### Crystals that contain palladium compared by c-axis phonon-limited resistivity at 300 K, electron mean free path at 300 K and basal-plane Drude plasma energy

For 10 crystals that contain palladium, the table gives the c-axis phonon-limited resistivity at 300 K, electron mean free path at 300 K and basal-plane Drude plasma energy as calculated with PBEsol in the unnamed code.

| crystal | c-axis phonon-limited resistivity at 300 K (μΩ cm) | electron mean free path at 300 K (nm) | basal-plane Drude plasma energy (eV) |
|---|---|---|---|
| Hf2Al3Pd (R-3m) | 26 | 4.8 | 3.36 |
| PdPt3 (I4/mmm) | 13 | 5.4 | 7.24 |
| PdTeSe (P3m1) | 24 | 7.2 | 5.56 |
| CuPd3 (I4/mmm) | 23 | 9.9 | 5.44 |
| AgPd3 (I4/mmm) | 21 | 11.7 | 5.34 |
| AuPd3 (I4/mmm) | 13 | 12.3 | 5.54 |
| CuPd2 (I4/mmm) | 7 | 17.1 | 6.42 |
| Na2PdH2 (I4/mmm) | 209 | 31.1 | 3.02 |
| ZnPd (P4/mmm) | 3 | 31.7 | 6.22 |
| Au3Pd (I4/mmm) | 2 | 49.8 | 7.17 |

A higher c-axis phonon-limited resistivity at 300 K largely goes together with a lower basal-plane Drude plasma energy, though not for every pair of crystals. The tendency does not hold for PdPt3 and ZnPd. With a c-axis phonon-limited resistivity at 300 K of 13 μΩ cm, PdPt3 exceeds ZnPd (3 μΩ cm) in this respect, but its basal-plane Drude plasma energy of 7.24 eV is higher than that of ZnPd, which is 6.22 eV. PdPt3 has the highest basal-plane Drude plasma energy in the table (7.24 eV), and Na2PdH2 has the lowest basal-plane Drude plasma energy (3.02 eV).